The table below lists the minimum direct gap and transverse speed of sound of 6 crystals of space group P6_3/mmc, all calculated with LDA in VASP 6.6.1.

```
crystal  minimum direct gap (eV)  transverse speed of sound (km/s)
LiTaO2                     1.915                               3.5
InCuO2                     0.841                               2.4
NaTaO2                     1.500                               3.6
AlCuO2                     2.569                               4.1
GaCuO2                     1.885                               3.2
C                          4.960                              12.3
```

- The minimum direct gap is largest for C (4.960 eV) and smallest for InCuO2 (0.841 eV).
- On the whole, the transverse speed of sound is higher in crystals whose minimum direct gap is larger, although not in every case.
- Compare LiTaO2 with NaTaO2. Although LiTaO2 has the larger minimum direct gap (1.915 eV versus 1.500 eV), its transverse speed of sound of 3.5 km/s is lower than that of NaTaO2, which is 3.6 km/s.
- In the series AlCuO2 2.569 eV, GaCuO2 1.885 eV, InCuO2 0.841 eV, only one element changes, moving down a group of the periodic table, and the minimum direct gap falls at every step.